Effective hole mass and band gap were calculated for 8 crystals that contain lithium with r2SCAN in GPAW and are collected below. Relaxation was done separately, with PBEsol. The mean atomic mass column comes from the formula, not from the calculations.

```
crystal      structure  mean atomic mass (u)  hole mass (mₑ)  band gap (eV)
Li3Sb            Fm-3m                 35.65           0.295           1.11
Li5SbO           F-43m                 24.64           0.326           1.29
LiAlTe2          I-42d                 72.28           0.453           2.71
SrLi4Se2Br2     P4/mmm                 48.13           0.899           3.10
RbLiS           P4/nmm                 41.49           1.107           3.57
LiGaS2           I-42d                 35.20           0.617           3.70
NaLi5S3           Imm2                 17.10           0.834           3.94
LiAlO2        P4_12_12                 16.48           2.566           5.46
```

- Where the effective hole mass is larger, the band gap is mostly larger too.
- SrLi4Se2Br2 and LiGaS2 go against the trend. Effective hole mass: 0.899 mₑ and 0.617 mₑ. Band gap: 3.10 eV and 3.70 eV, so the band gap of SrLi4Se2Br2 is smaller.
- Of all entries, LiAlO2 has the largest effective hole mass and Li3Sb the smallest (2.566 mₑ and 0.295 mₑ).